# Computed shear modulus and volume per atom of crystals of two elements

Each row holds one of 10 crystals of two elements. The columns give shear modulus and volume per atom. The values come from calculations with PBEsol in the unnamed code.

```
crystal  structure  shear modulus (GPa)  volume per atom (Å³)
W2N          P-31m                  140                 12.10
NbSi2       I4/mmm                  138                 14.48
Ir3Ge       I4/mcm                  125                 14.13
ZrO2          Pbca                   67                 13.19
ZrS      rock salt                   62                 17.23
Fe3Sn        Fm-3m                   50                 12.93
TaSi2       P6/mmm                   49                 14.43
SiGe7       Pmn2_1                   48                 22.38
AlAg       WC type                   36                 16.20
SiSn          P2_1                   27                 22.93
```

A higher shear modulus mostly goes with a smaller volume per atom. This is a tendency, not a strict rule. Compare NbSi2 with Fe3Sn. The shear modulus of NbSi2 is higher: 138 GPa against 50 GPa. The volume per atom of NbSi2 is larger: 14.48 Å³ against 12.93 Å³. Of the crystals in the table, SiSn has the largest volume per atom, at 22.93 Å³. The smallest volume per atom belongs to W2N, at 12.10 Å³.